Table of densities of states near the Fermi level for crystals that contain zinc

The table lists the densities of states near the Fermi level of 14 crystals that contain zinc, calculated with WC in FLEUR. Relaxation of the structures was done earlier with PBE, not with the method used here. The mean atomic mass column is derived from the formula, not computed.

| crystal | structure | mean atomic mass (u) | DOS within 0.2 eV of the Fermi level (states/eV per atom) |
|---|---|---|---|
| K2Zn2CO | P-6m2 | 39.5 | 0.282 |
| ZnNi | P4/mmm | 62.0 | 0.315 |
| Zn4Sb2S | P4/mmm | 76.7 | 0.366 |
| Zn4Ni5Si | P4/mmm | 58.3 | 0.386 |
| Zn2PbBi | Pm | 136.7 | 0.414 |
| Zn4GaHgOs2 | R-3m | 114.0 | 0.419 |
| ZnCdTe2 | R-3m | 108.2 | 0.490 |
| Zn2Al3Ni5 | P4/mmm | 50.5 | 0.511 |
| ZnTe | rock salt | 96.5 | 0.519 |
| MnZn | CsCl type | 60.2 | 0.543 |
| ZnGaFe6 | P2/m | 58.8 | 0.697 |
| LaZn2Al2 | P-3m1 | 64.7 | 0.759 |
| Zn2CoMo | P4/mmm | 71.4 | 1.135 |
| Zr2HfZn | Heusler | 106.6 | 1.207 |

There is no clear link between mean atomic mass and density of states near the Fermi level here. Zr2HfZn has the highest density of states near the Fermi level in the table, 1.207 states/eV per atom, and K2Zn2CO the lowest density of states near the Fermi level, 0.282 states/eV per atom. ZnCdTe2 (108.2 u) and Zr2HfZn (106.6 u) hardly differ in mean atomic mass, but their density of states near the Fermi level is 0.490 states/eV per atom and 1.207 states/eV per atom.